We consider here 10 crystals with the rutile structure, whose formation energy and lattice parameter a were computed with PBE in GPAW 26.7.0 and are listed in the table that follows. The mean atomic mass is not a result of the calculations but follows directly from the chemical formula.

| crystal | mean atomic mass (u) | formation energy (eV/atom) | a (Å) |
|---|---|---|---|
| SiSe2 | 62.0 | -0.06 | 6.1234 |
| Zr2N | 65.5 | -1.27 | 5.4115 |
| Ag2B | 75.5 | 0.78 | 5.0842 |
| PbO2 | 79.7 | -0.83 | 5.0628 |
| WO2 | 71.9 | -1.85 | 4.9935 |
| VF2 | 29.6 | -2.44 | 4.8354 |
| PtO2 | 75.7 | -0.43 | 4.5757 |
| IrO2 | 74.7 | -0.80 | 4.5237 |
| OsO2 | 74.1 | -0.92 | 4.5010 |
| TiH2 | 16.6 | -0.27 | 3.9806 |

No evident connection between the formation energy and the lattice parameter a emerges from these values.